Density of states near the Fermi level, mean nearest-neighbour distance and density for a set of crystals that contain lanthanum

This file holds density of states near the Fermi level, mean nearest-neighbour distance and density for 18 crystals that contain lanthanum. The values come from LDA calculations run in Quantum ESPRESSO.

```json
[
  {"crystal": "LiLa", "structure": "CsCl type", "DOS within 0.2 eV of the Fermi level (states/eV per atom)": 1.469, "mean nearest-neighbour distance (Å)": 3.2432, "density (g/cm³)": 4.61},
  {"crystal": "LaSc3C", "structure": "Pm-3m", "DOS within 0.2 eV of the Fermi level (states/eV per atom)": 1.264, "mean nearest-neighbour distance (Å)": 2.5011, "density (g/cm³)": 4.81},
  {"crystal": "LaB6", "structure": "Pm-3m", "DOS within 0.2 eV of the Fermi level (states/eV per atom)": 0.126, "mean nearest-neighbour distance (Å)": 1.8362, "density (g/cm³)": 4.90},
  {"crystal": "LaH2", "structure": "fluorite", "DOS within 0.2 eV of the Fermi level (states/eV per atom)": 0.312, "mean nearest-neighbour distance (Å)": 2.4073, "density (g/cm³)": 5.45},
  {"crystal": "LaSi", "structure": "Pnma", "DOS within 0.2 eV of the Fermi level (states/eV per atom)": 0.867, "mean nearest-neighbour distance (Å)": 2.7810, "density (g/cm³)": 5.72},
  {"crystal": "Sr2LaHfO6", "structure": "Fm-3m", "DOS within 0.2 eV of the Fermi level (states/eV per atom)": 0.602, "mean nearest-neighbour distance (Å)": 2.2447, "density (g/cm³)": 6.27},
  {"crystal": "LaGe", "structure": "Pnma", "DOS within 0.2 eV of the Fermi level (states/eV per atom)": 0.861, "mean nearest-neighbour distance (Å)": 2.8717, "density (g/cm³)": 6.95},
  {"crystal": "La2AlFeO6", "structure": "Fm-3m", "DOS within 0.2 eV of the Fermi level (states/eV per atom)": 0.432, "mean nearest-neighbour distance (Å)": 2.0195, "density (g/cm³)": 7.25},
  {"crystal": "LaFeAsO", "structure": "P4/nmm", "DOS within 0.2 eV of the Fermi level (states/eV per atom)": 0.463, "mean nearest-neighbour distance (Å)": 2.3107, "density (g/cm³)": 7.27},
  {"crystal": "La2MnFeO6", "structure": "Fm-3m", "DOS within 0.2 eV of the Fermi level (states/eV per atom)": 0.413, "mean nearest-neighbour distance (Å)": 2.0441, "density (g/cm³)": 7.46},
  {"crystal": "LaCu", "structure": "Pnma", "DOS within 0.2 eV of the Fermi level (states/eV per atom)": 0.687, "mean nearest-neighbour distance (Å)": 2.6966, "density (g/cm³)": 7.49},
  {"crystal": "LaCu", "structure": "CsCl type", "DOS within 0.2 eV of the Fermi level (states/eV per atom)": 1.033, "mean nearest-neighbour distance (Å)": 3.0661, "density (g/cm³)": 7.58},
  {"crystal": "LaCuO3", "structure": "cubic perovskite", "DOS within 0.2 eV of the Fermi level (states/eV per atom)": 0.216, "mean nearest-neighbour distance (Å)": 2.0492, "density (g/cm³)": 7.67},
  {"crystal": "La2ScTa", "structure": "Pmm2", "DOS within 0.2 eV of the Fermi level (states/eV per atom)": 1.276, "mean nearest-neighbour distance (Å)": 3.1254, "density (g/cm³)": 8.52},
  {"crystal": "La3Pb", "structure": "Cu3Au type", "DOS within 0.2 eV of the Fermi level (states/eV per atom)": 1.330, "mean nearest-neighbour distance (Å)": 3.4881, "density (g/cm³)": 8.63},
  {"crystal": "LaPd2As2", "structure": "I4/mmm", "DOS within 0.2 eV of the Fermi level (states/eV per atom)": 0.309, "mean nearest-neighbour distance (Å)": 2.6521, "density (g/cm³)": 8.92},
  {"crystal": "LaTl", "structure": "CsCl type", "DOS within 0.2 eV of the Fermi level (states/eV per atom)": 0.973, "mean nearest-neighbour distance (Å)": 3.3559, "density (g/cm³)": 9.80},
  {"crystal": "LaIr2Si2", "structure": "I4/mmm", "DOS within 0.2 eV of the Fermi level (states/eV per atom)": 0.389, "mean nearest-neighbour distance (Å)": 2.5465, "density (g/cm³)": 11.37}
]
```

In most cases, the mean nearest-neighbour distance is larger where the density of states near the Fermi level is higher. This is a tendency, not a rule. Sr2LaHfO6 is an exception. Its density of states near the Fermi level is higher than that of LaPd2As2 (0.602 states/eV per atom against 0.309 states/eV per atom). Yet its mean nearest-neighbour distance is smaller: 2.2447 Å against 2.6521 Å. The largest mean nearest-neighbour distance belongs to La3Pb (3.4881 Å). The smallest mean nearest-neighbour distance belongs to LaB6 (1.8362 Å).